Memo on ionisation energy, band gap and electron affinity of films with (11-20) faces

For 8 films with (11-20) faces I calculated the ionisation energy, band gap and electron affinity with PBE in CP2K. The results are in the table that follows. All structures used here had already been relaxed with PBEsol.

| crystal | crystal structure | film | ionisation energy (eV) | band gap (eV) | electron affinity (eV) |
|---|---|---|---|---|---|
| Al2AsP(11-20) | P3m1 | 7.9 Å | 5.7 | 1.790 | 3.9 |
| SrPbF4(11-20) | R-3m | 6.2 Å | 5.6 | 4.404 | 1.2 |
| ZnGeN2(11-20) | R3m | 4.8 Å | 5.6 | 0.578 | 5.1 |
| Al2GaInN4(11-20) | P3m1 | 8.1 Å | 5.5 | 1.369 | 4.1 |
| Al2SbAs(11-20) | P3m1 | 6.3 Å | 5.2 | 0.545 | 4.6 |
| GaInSb2(11-20) | P3m1 | 6.7 Å | 4.9 | 0.486 | 4.4 |
| Ga4InSb5(11-20) | R3m | 8.8 Å | 4.5 | 0.582 | 3.9 |
| Sc3InN4(11-20) | R-3m | 8.0 Å | 3.7 | 0.518 | 3.2 |

The data show a positive link between band gap and ionisation energy, although some crystals may not follow it. An example against the trend: Ga4InSb5(11-20) has a larger band gap than Al2SbAs(11-20), 0.582 eV compared with 0.545 eV, and still a lower ionisation energy, 4.5 eV compared with 5.2 eV.